### Density and volume per atom across crystals of space group C2/m, computed values

The values in the table are computed ones: the density and volume per atom of 11 crystals of space group C2/m, from SevenNet-l3i5 runs in SevenNet 0.13.0. Unlike the other columns, the mean atomic mass needs no calculation. It follows from the formula.

\begin{tabular}{lrrr}
\hline
crystal & mean atomic mass (u) & density (g/cm³) & volume per atom (Å³) \\
\hline
Mg2SiGeO6 & 24.5 & 4.58 & 8.892 \\
Mg3HgF8 & 35.5 & 4.63 & 12.714 \\
Ga3WMo2O12 & 43.2 & 6.44 & 11.124 \\
Zr3SnO8 & 43.4 & 5.47 & 13.162 \\
Ce3ZrO8 & 53.3 & 6.79 & 13.025 \\
ZrHfO4 & 55.6 & 6.36 & 14.513 \\
Ba3CdFe2O6 & 61.0 & 6.00 & 16.872 \\
CoNi2Sn2S2 & 68.3 & 6.89 & 16.449 \\
BaNi2As2 & 80.9 & 6.53 & 20.590 \\
Rh2Ru3 & 101.8 & 12.07 & 14.011 \\
Cd4PbTe5 & 129.5 & 7.17 & 30.007 \\
\hline
\end{tabular}

- Sorted from the highest density to the lowest density, the list starts with Rh2Ru3 at 12.07 g/cm³ and ends with Mg2SiGeO6 at 4.58 g/cm³.
- If you compare two crystals from the table, the one with the higher mean atomic mass usually also has the higher density.
- An example that breaks the trend is Ba3CdFe2O6, which has a higher mean atomic mass than Ga3WMo2O12 (61.0 u and 43.2 u) but a density that is lower (6.00 g/cm³ and 6.44 g/cm³).
- It can seem odd that Ba3CdFe2O6 is less dense than Ga3WMo2O12 while having heavier atoms. The explanation is the volume per atom, 16.872 Å³ for Ba3CdFe2O6 against 11.124 Å³ for Ga3WMo2O12.